We calculated the lattice parameter c and c-axis lattice thermal conductivity at 300 K of 11 crystals of space group I-42m with PET-OMat-S. The calculations were run in UPET. The results are in the table. The mean atomic mass follows from the formula alone. It is not a result of the calculations.

```
crystal     c (Å)  mean atomic mass (u)  c-axis lattice thermal conductivity at 300 K (W/(m K))
Si7C        10.26                 26.08                                                      73
Si7Ge       11.00                 33.65                                                      51
Si7Sn       11.18                 39.41                                                      32
AlGa3P4     11.01                 45.01                                                      43
Cu2ZnSnS4   10.93                 54.93                                                       8
Ga3InP4     11.22                 55.99                                                      39
MgAl2Se4    11.94                 56.31                                                       6
MgGa2Se4    11.87                 68.52                                                       5
AlGa2InAs4  11.72                 72.62                                                      15
Al3GaSb4    12.46                 79.71                                                      26
MgIn2Se4    11.96                 81.40                                                       4
```

The mean atomic mass and the c-axis lattice thermal conductivity at 300 K tend to move in opposite directions. A crystal with a higher mean atomic mass usually has a lower c-axis lattice thermal conductivity at 300 K. Compare Al3GaSb4 with MgAl2Se4. The mean atomic mass is higher for Al3GaSb4 (79.71 u) than for MgAl2Se4 (56.31 u). But the c-axis lattice thermal conductivity at 300 K of Al3GaSb4 (26 W/(m K)) is higher than that of MgAl2Se4 (6 W/(m K)). Compare Ga3InP4 and MgAl2Se4. Their mean atomic mass is nearly equal, at 55.99 u and 56.31 u. Their c-axis lattice thermal conductivity at 300 K differs clearly, at 39 W/(m K) and 6 W/(m K). Si7C has the highest c-axis lattice thermal conductivity at 300 K in the table, at 73 W/(m K). MgIn2Se4 has the lowest c-axis lattice thermal conductivity at 300 K, at 4 W/(m K). Of the crystals in the table, 3 contain silicon. On average, their c-axis lattice thermal conductivity at 300 K is 52 W/(m K). For the remaining ones it is 18 W/(m K).